The density of states near the Fermi level, net spin moment per atom and degree of spin polarisation near the Fermi level of crystals that contain oxygen from calculations

Below, the table shows the density of states near the Fermi level, net spin moment per atom and degree of spin polarisation near the Fermi level of 14 crystals that contain oxygen, as we calculate them with PBE in CP2K. For the geometry, we rely on a prior relaxation with PBEsol. Unlike the other columns, the mean atomic mass is not a calculated result but follows from the formula.

```
crystal             DOS within 0.2 eV of the Fermi level (states/eV per atom)  mean atomic mass (u)  net moment per atom (μB)  degree of spin polarisation (%)
CaFeO2 (P4/mmm)                                                         0.431                 31.98                      0.76                             61.1
SrMnCO2 (P4/mmm)                                                        0.307                 37.31                      0.25                              5.0
SrZrFe2O6 (R32)                                                         0.455                 38.65                      0.61                             66.1
TiSbO3 (P4mm)                                                           0.296                 43.52                      0.16                             67.3
Sr2ZrRuO6 (I4/m)                                                        0.250                 46.35                      0.20                             98.6
La2ScVO6 (P4/mmm)                                                       0.275                 46.97                      0.20                             94.6
Sr2MgOsO6 (Fm-3m)                                                       0.351                 48.58                      0.19                             76.5
La2NiO4 (I4/mmm)                                                        0.359                 57.22                      0.15                             72.2
La2InRuO6 (I4/m)                                                        0.547                 58.97                      0.10                             99.3
BaMgIrO4 (I4mm)                                                         0.468                 59.69                      0.14                             58.4
TaRuSn2O6 (Fm-3m)                                                       0.315                 61.54                      0.10                             68.5
ZrRuPb2O6 (P4/mmm)                                                      0.310                 70.27                      0.17                             20.0
RuSnPb2O6 (P4/mmm)                                                      0.329                 73.02                      0.13                              3.3
ReWPb2O6 (Fm-3m)                                                        0.324                 88.04                      0.10                             30.5
```

As a rule, the table shows a lower mean atomic mass for crystals whose net spin moment per atom is larger. Compared with La2InRuO6, ZrRuPb2O6 goes against the trend. It has a larger net spin moment per atom, 0.17 μB instead of 0.10 μB, and still its mean atomic mass of 70.27 u is higher than the 58.97 u of La2InRuO6. Likewise, La2ScVO6 does not follow the tendency when we compare it with TiSbO3. Its net spin moment per atom is larger, 0.20 μB against 0.16 μB, but its mean atomic mass is higher, 46.97 u against 43.52 u.

The calculations leave open whether each crystal can be made. Some of them are known only on paper.